### Work function, mean nearest-neighbour distance and density of states near the Fermi level across films with (10-11) faces

Below are 10 films with (10-11) faces with their work function, mean nearest-neighbour distance and density of states near the Fermi level, all computed at the PBEsol level using Quantum ESPRESSO 7.5.

| crystal | crystal structure | film | work function (eV) | mean nearest-neighbour distance (Å) | DOS within 0.2 eV of the Fermi level (states/eV per atom) |
|---|---|---|---|---|---|
| Rh(10-11) | hcp | 8.2 Å | 5.24 | 2.6267 | 1.7 |
| Fe3Ni2(10-11) | R-3m | 9.9 Å | 4.63 | 2.3632 | 1.2 |
| CdIr4(10-11) | R-3m | 9.5 Å | 4.94 | 2.6364 | 1.1 |
| LaAu2(10-11) | P6/mmm | 13.5 Å | 3.36 | 2.8516 | 0.8 |
| MoB2(10-11) | P6/mmm | 4.1 Å | 4.93 | 1.8492 | 0.6 |
| Ta2VN3(10-11) | P-62m | 7.2 Å | 3.95 | 1.9478 | 0.5 |
| RhPb(10-11) | P6/mmm | 12.1 Å | 4.18 | 2.6535 | 0.5 |
| Ti2O3(10-11) | R-3c | 8.3 Å | 3.54 | 1.9025 | 0.4 |
| Ca2N(10-11) | R-3m | 9.1 Å | 2.40 | 2.3313 | 0.4 |
| Li3In2(10-11) | R-3m | 11.7 Å | 3.37 | 2.8538 | 0.3 |

In this set, the density of states near the Fermi level is highest for Rh(10-11) (1.7 states/eV per atom) and lowest for Li3In2(10-11) (0.3 states/eV per atom). Looking across the table, work function and density of states near the Fermi level mostly move together, a larger work function usually meaning a higher density of states near the Fermi level. Despite a work function of 3.95 eV, larger than the 3.36 eV of LaAu2(10-11), Ta2VN3(10-11) has a density of states near the Fermi level of 0.5 states/eV per atom, which is lower than the 0.8 states/eV per atom of LaAu2(10-11).